### Nitrogen interstitials: defect formation energy and density of states near the Fermi level

Each row of the table is one of 13 nitrogen interstitials. The columns give the defect formation energy and density of states near the Fermi level. These are results of PBEsol calculations in Quantum ESPRESSO 7.5.

| crystal | crystal structure | defect | defect formation energy (eV) | DOS within 0.4 eV of the Fermi level (states/eV per atom) |
|---|---|---|---|---|
| Ti5Te4 | I4/m | N interstitial, cell of 28 atoms | -3.5 | 0.721 |
| W2B | I4/mcm | N interstitial, cell of 25 atoms | 2.1 | 0.514 |
| MnB2 | P6/mmm | N interstitial, cell of 25 atoms | 4.9 | 0.444 |
| MoN | P6_3/mmc | N interstitial, cell of 33 atoms | 3.0 | 0.375 |
| ZrNbN2 | P-6m2 | N interstitial, cell of 37 atoms | 3.3 | 0.347 |
| TaNbCN | R3m | N interstitial, cell of 29 atoms | 3.3 | 0.334 |
| HfTi2N3 | I4/mmm | N interstitial, cell of 31 atoms | 2.8 | 0.333 |
| Hf2Ti3CN4 | R3m | N interstitial, cell of 41 atoms | 3.3 | 0.333 |
| Au5Sb | R32 | N interstitial, cell of 25 atoms | 3.0 | 0.320 |
| Hf2Ti2CN3 | R3m | N interstitial, cell of 33 atoms | 2.7 | 0.312 |
| TaC | I4/mmm | N interstitial, −1.6% biaxial strain in the (001) plane, cell of 33 atoms | 4.4 | 0.280 |
| Ag | fcc | N interstitial, cell of 28 atoms | 3.1 | 0.273 |
| CoNiSi4 | Pmmn | N interstitial, cell of 25 atoms | 1.7 | 0.175 |

The N interstitial in MnB2 has the highest defect formation energy, with 4.9 eV. The N interstitial in Ti5Te4 has the lowest, with -3.5 eV. The defect formation energy does not tell us much about the density of states near the Fermi level here. Group the crystals by whether they contain titanium. There are 4 that do, with a mean defect formation energy of 1.3 eV. The others have a mean defect formation energy of 3.2 eV.